This table holds calculated formation energy, Fermi velocity and volume per atom for 11 crystals that contain titanium. The calculations used PBEsol and were run in SIESTA.

```
crystal            formation energy (eV/atom)  mean Fermi velocity (×10⁵ m/s)  volume per atom (Å³)
TiInFeCo (F-43m)                      −0.1646                             2.2                13.414
LaTiCoAu (Amm2)                       −0.0953                             2.5                19.035
Ti2AlPt (P3m1)                        −0.4634                             2.6                15.757
BaLu2Ti (P-6m2)                        0.3007                             2.7                27.820
TiNi2Sn (Heusler)                     −0.4448                             3.0                13.699
TiCo (CsCl type)                      −0.4064                             3.3                12.755
Ti2InW (P4/mmm)                       −0.2165                             3.4                17.094
TiAl2W (P4/mmm)                       −0.1595                             3.4                15.464
TiVCN (P4/mmm)                        −1.3281                             5.0                 9.117
Ti2RuMo (P4/mmm)                      −0.4295                             5.2                14.799
LiTiO2 (P4/mmm)                       −2.8019                             5.7                 8.503
```

Crystals with a higher formation energy mostly have a larger volume per atom as well. Against this trend, TiInFeCo has a volume per atom of 13.414 Å³, which is smaller than the 15.757 Å³ of Ti2AlPt, although its formation energy of −0.1646 eV/atom is higher than the −0.4634 eV/atom of Ti2AlPt. The formation energy is highest for BaLu2Ti (0.3007 eV/atom) and lowest for LiTiO2 (−2.8019 eV/atom).

Calculations of this kind do not show whether all of these crystals can be made, and some of them exist only on paper.